### Density and volume per atom for a set of elemental crystals

Calculations with optB88-vdW in VASP were carried out for 11 elemental crystals, and the resulting density and volume per atom are collected in the table.

```
crystal	density (g/cm³)	volume per atom (Å³)
Os (hcp)	21.9	14.4
Lu (bcc)	10.2	28.5
In (bcc)	6.8	27.9
Te (R-3m)	6.4	33.2
As (Pm-3m)	6.0	20.7
Ge (P6_3/mmc)	5.1	23.7
C (P6_3/mmc)	3.5	5.7
Si (P6/mmm)	3.0	15.5
Mg (hcp)	1.8	22.7
Ca (bcc)	1.7	40.2
Be (P4/mmm)	1.3	11.3
```

In this set of crystals, density and volume per atom do not appear to be related in any clear way. The density follows from the mean atomic mass (in u) divided by the volume per atom (in Å³), multiplied by 1.6605 to convert to g/cm³.